Point defects in crystals that contain oxygen: maximum atomic spin moment and maximum gap near the Fermi level

With vdW-DF in SIESTA 5.4.2, the maximum atomic spin moment and maximum gap near the Fermi level were calculated for 13 point defects in crystals that contain oxygen. The table collects the results. The geometries come from an earlier relaxation with r2SCAN.

| crystal | crystal structure | defect | max. spin moment of an atom (μB) | max. gap near the Fermi level (eV) |
|---|---|---|---|---|
| Na2MoO4 | spinel | Mo vacancy, cell of 27 atoms | 1.45 | 1.84 |
| K3NbO8 | I-42m | N-doped, cell of 24 atoms | 0.68 | 1.46 |
| KLaTi2O6 | P4/mmm | N-doped, cell of 40 atoms | 0.67 | 1.37 |
| CaMoO4 | I4_1/a | 12.5% N | 0.64 | 1.90 |
| CdSb2O6 | P-31m | Mo-doped, cell of 27 atoms | 0.64 | 1.93 |
| Sr2In2O5 | Ima2 | P-doped, cell of 36 atoms | 0.63 | 0.96 |
| Sr3V2O8 | R-3m | Mo-doped, cell of 26 atoms | 0.59 | 3.56 |
| In2Ge2O7 | Fd-3m | Ge vacancy, cell of 43 atoms | 0.56 | 0.93 |
| MgZnO2 | Pm | Mg vacancy (site 3 of 3), cell of 23 atoms | 0.49 | 2.00 |
| KClO3 | R3m | Cl vacancy, cell of 44 atoms | 0.38 | 2.64 |
| InBO3 | R-3c | In vacancy, cell of 39 atoms | 0.29 | 2.96 |
| TaInO4 | P2/c | Zn-doped, cell of 24 atoms | 0.11 | 3.69 |
| Mg2TiGeO6 | R3 | Ga-doped, cell of 40 atoms | 0.11 | 3.29 |

At the top end of the maximum gap near the Fermi level range stands Zn-doped TaInO4 with 3.69 eV. The bottom end is the Ge vacancy in In2Ge2O7 with 0.93 eV. Across the table, a smaller maximum atomic spin moment is mostly found in crystals whose maximum gap near the Fermi level is larger. Against this tendency, the Mo vacancy in Na2MoO4 has a larger maximum gap near the Fermi level than the Ge vacancy in In2Ge2O7 (1.84 eV against 0.93 eV) but a larger maximum atomic spin moment (1.45 μB against 0.56 μB).